This table gives calculated values of the bulk modulus, elastic constant C13, Debye temperature and Poisson's ratio for 17 crystals of four elements. All values come from MACE-MPA-0 calculations run in MACE.

| crystal | bulk modulus (GPa) | C13 (GPa) | elastic Debye temperature (K) | Poisson's ratio |
|---|---|---|---|---|
| TiTaCN (P4/mmm) | 309 | 131.55 | 632.5 | 0.26 |
| Ni6Ru2Si3Ge (P3m1) | 209 | 132.09 | 278.8 | 0.43 |
| ScHfTaO6 (P4_2nm) | 201 | 134.73 | 518.2 | 0.29 |
| AlB2PN2 (I-4m2) | 156 | 120.07 | 837.1 | 0.26 |
| MnAl5Co2Ni2 (P4/mmm) | 153 | 126.69 | 540.4 | 0.27 |
| Sr2ZrSnO6 (P4/m) | 140 | 86.90 | 525.0 | 0.25 |
| Al9CuAgIr (P4mm) | 104 | 80.19 | 241.6 | 0.42 |
| Na2ZrMoO6 (R3) | 100 | 63.58 | 505.7 | 0.27 |
| SrZrSeO2 (P4/mmm) | 99 | 34.61 | 395.2 | 0.28 |
| CsLi6BiO6 (R-3m) | 86 | 36.92 | 489.6 | 0.24 |
| GaBSbP (P3m1) | 76 | 30.47 | 358.2 | 0.27 |
| Y2PTe2Se (P-3m1) | 64 | 55.90 | 241.8 | 0.32 |
| Mg2InCuS4 (I-42m) | 59 | 50.05 | 307.4 | 0.33 |
| Al2In4Sb3P3 (P3m1) | 54 | 34.17 | 237.5 | 0.32 |
| Sn2Pb3Se4S (R3m) | 45 | 36.94 | 186.7 | 0.30 |
| SrIn2SbP (P6_3mc) | 39 | 29.67 | 208.3 | 0.29 |
| KMg2InS4 (I-42m) | 34 | 32.96 | 234.8 | 0.35 |

Crystals with a higher Poisson's ratio tend to have a lower Debye temperature. Ni6Ru2Si3Ge and Sn2Pb3Se4S go against this tendency. The Poisson's ratio is 0.43 for Ni6Ru2Si3Ge and 0.30 for Sn2Pb3Se4S, so it is higher for Ni6Ru2Si3Ge, but the Debye temperature of Ni6Ru2Si3Ge is higher: 278.8 K compared with 186.7 K. On average, the Poisson's ratio is 0.27 for the 5 crystals that contain oxygen. For the remaining crystals it is 0.32. The highest Poisson's ratio in the table belongs to Ni6Ru2Si3Ge and the lowest Poisson's ratio to CsLi6BiO6.